The density of states near the Fermi level and net spin moment per atom of films with (001) faces

The table below gives the density of states near the Fermi level and net spin moment per atom of 10 films with (001) faces, calculated with RPBE in GPAW 26.7.0. Before these calculations, the crystal structures were relaxed with PBEsol.

| crystal | crystal structure | film | DOS within 0.2 eV of the Fermi level (states/eV per atom) | net moment per atom (μB) |
|---|---|---|---|---|
| Fe5B3P2(001) | – | 7 Å, P at the surface | 0.619 | 0.548 |
| Al2Fe5B3(001) | – | 7 Å, Al at the surface | 0.629 | 0.631 |
| Ga2Fe5B3(001) | – | 7 Å, Ga at the surface | 0.649 | 0.666 |
| FeB(001) | – | 7 Å, B at the surface | 0.784 | 0.690 |
| CoCu(001) | P2/m | 6.1 Å | 0.882 | 0.829 |
| Co3Ru2(001) | – | 9 Å, Ru at the surface | 1.388 | 0.914 |
| Co3Cu2(001) | – | 9 Å, Cu at the surface | 0.950 | 0.966 |
| Mn3Cd2S5(001) | – | 12 Å, Cd at the surface | 0.432 | 1.274 |
| Co(001) | fcc | 8.7 Å | 1.177 | 1.696 |
| MnS(001) | – | 12 Å, Mn at the surface | 0.583 | 2.112 |

At 1.388 states/eV per atom, the density of states near the Fermi level of Co3Ru2(001) is the highest in the table. The density of states near the Fermi level of Mn3Cd2S5(001), at 0.432 states/eV per atom, is the lowest. In this table the net spin moment per atom and the density of states near the Fermi level show no clear relation. Taking the 4 crystals that contain cobalt separately gives a mean density of states near the Fermi level of 1.099 states/eV per atom, while the remaining crystals average 0.616 states/eV per atom.